# Lattice parameter c and mean nearest-neighbour distance of crystals of space group P31m that contain antimony

The table lists lattice parameter c and mean nearest-neighbour distance for 6 crystals of space group P31m that contain antimony, calculated with MACE-MPA-0+D3(BJ) in MACE 0.3.16.

```
crystal,c (Å),mean nearest-neighbour distance (Å)
Al5InSb6,7.16,2.6645
In6SbAs2P3,7.04,2.5940
Al3In3Sb2AsP3,6.91,2.5167
Al3Ga3SbAs3P2,6.56,2.4210
B6Sb5N,5.79,1.9765
Al3Ga3Sb2As3P,6.69,2.4448
```

Sorted by mean nearest-neighbour distance, the crystals appear in exactly the same order as sorted by lattice parameter c.